This table gives computed volume per atom, maximum atomic spin moment and formation energy for 15 crystals of space group P-1 that contain oxygen. The calculations used PBE+U as implemented in VASP. The mean atomic mass follows from the composition. It is not an output of the calculations.

```
crystal       mean atomic mass (u)  volume per atom (Å³)  max. spin moment of an atom (μB)  formation energy (eV/atom)
Fe6NiO8                      34.78                 10.56                               4.2                      -1.468
Co3TeO6                      40.04                 11.54                               2.7                      -1.424
Na2Co5Ge4O14                 34.21                 13.10                               2.7                      -1.780
Li2FeAs2O7                   27.63                 13.25                               3.8                      -1.944
VAgAs2O7                     38.24                 13.45                               1.9                      -1.684
CaV3FeO10                    27.25                 13.46                               4.2                      -2.367
TiMnMoO7                     31.07                 14.48                               3.0                      -2.338
KFeSi3O8                     23.63                 15.17                               4.3                      -2.884
MnHg2TeO6                    67.97                 16.52                               4.6                      -1.215
K4CoGe2O7                    33.76                 18.96                               2.7                      -1.959
Cs2K2Mn3O5                   49.07                 19.49                               4.5                      -1.677
Rb4CoGe2O7                   47.00                 20.91                               2.7                      -1.941
Rb6NiGe2O8                   49.69                 21.04                               1.7                      -1.889
Cs4CoGe2O7                   60.56                 23.31                               2.7                      -1.941
Cs6FeGe2O8                   66.27                 24.19                               3.7                      -1.934
```

- We observe a positive trend between the formation energy and the mean atomic mass. Exceptions may occur.
- Compare Fe6NiO8 with Cs4CoGe2O7. The formation energy is higher for Fe6NiO8 (-1.468 eV/atom against -1.941 eV/atom). The mean atomic mass is lower for Fe6NiO8 (34.78 u against 60.56 u).
- The comparison of Co3TeO6 with Cs6FeGe2O8 gives another counterexample. For Co3TeO6, the formation energy is -1.424 eV/atom, and for Cs6FeGe2O8, it is -1.934 eV/atom. Despite the higher formation energy, Co3TeO6 has a mean atomic mass of 40.04 u, which is lower than the 66.27 u of Cs6FeGe2O8.
- With formation energies of -1.944 eV/atom and -1.941 eV/atom, Li2FeAs2O7 and Rb4CoGe2O7 are almost equal in formation energy. Their mean atomic masses, 27.63 u and 47.00 u, are well apart.